Calculated volume per atom and density of crystals that contain calcium

The table lists volume per atom and density for 12 crystals that contain calcium, calculated with PBEsol in SIESTA.

| crystal | volume per atom (Å³) | density (g/cm³) |
|---|---|---|
| CaCl2 (rutile) | 27.751 | 2.21 |
| CaZn2As2 (P-3m1) | 20.496 | 5.20 |
| Ca3Hf3Ge2C2 (P-4m2) | 19.223 | 7.13 |
| CaLi2 (I4_1/amd) | 26.864 | 1.11 |
| Ba2CaZr3O9 (Amm2) | 14.411 | 5.63 |
| CaCuSi (P-62m) | 17.811 | 4.09 |
| CaZn3O4 (R-3m) | 10.456 | 5.96 |
| CaMgTe2Se8 (I-4) | 26.109 | 5.04 |
| Ca2TiPbO6 (P4/mmm) | 13.242 | 5.41 |
| CaLi3 (Cu3Au type) | 26.274 | 0.96 |
| CaMg2CdI2N2 (Cmm2) | 24.509 | 4.09 |
| Ca3Cd2Hg (P-3m1) | 25.349 | 5.96 |

The data show a tendency for volume per atom to decrease as density increases: entries with a higher density mostly have a smaller volume per atom. The tendency does not hold for Ca3Cd2Hg compared with CaCuSi. With density values of 5.96 g/cm³ and 4.09 g/cm³, their volumes per atom are 25.349 Å³ and 17.811 Å³, so the volume per atom of Ca3Cd2Hg is larger.

The higher density of Ca3Cd2Hg compared with CaCuSi comes from atomic mass alone. Its atoms average 90.94 u, those of CaCuSi 43.90 u, which more than compensates for the larger volume per atom in Ca3Cd2Hg. A second exception is Ca3Hf3Ge2C2 against Ca2TiPbO6: the density of Ca3Hf3Ge2C2 is higher (7.13 g/cm³ against 5.41 g/cm³), yet its volume per atom is larger (19.223 Å³ against 13.242 Å³). Although its atoms take up more room, Ca3Hf3Ge2C2 is denser than Ca2TiPbO6. This is because the atoms of Ca3Hf3Ge2C2 are heavier on average, 82.50 u against 43.12 u, and the difference in mass outweighs the difference in volume per atom. Mean volume per atom: 12.703 Å³ for the 3 crystals that contain oxygen, 23.821 Å³ for the remaining ones. The volume per atom ranges from 10.456 Å³ for CaZn3O4 to 27.751 Å³ for CaCl2.